Crystals of three elements: maximum atomic spin moment and formation energy

The table below lists the maximum atomic spin moment and formation energy of 13 crystals of three elements, all calculated with SCAN in VASP.

| crystal | max. spin moment of an atom (μB) | formation energy (eV/atom) |
|---|---|---|
| NbVO4 (P-4m2) | 1.84 | -2.7897 |
| LaFeO3 (cubic perovskite) | 3.73 | -2.7579 |
| BaCrO3 (cubic perovskite) | 2.11 | -2.6292 |
| BaRuO3 (cubic perovskite) | 1.38 | -2.1024 |
| Ti3VN4 (Pm-3m) | 1.75 | -1.8172 |
| TiVP2 (Imm2) | 0.63 | -0.9612 |
| Al2CoNi (Heusler) | 1.17 | -0.7519 |
| Li2NdIn (Heusler) | 2.79 | -0.3815 |
| Co2NiCu (I4/mmm) | 1.93 | 0.0809 |
| TaRuC2 (P4/mmm) | 0.69 | 0.1532 |
| Co2AgRh (P3m1) | 2.02 | 0.1674 |
| CdCo2Ge (Heusler) | 1.06 | 0.2248 |
| Co2AgSn (F-43m) | 1.85 | 0.3420 |

There is no clear trend linking maximum atomic spin moment and formation energy among the entries here.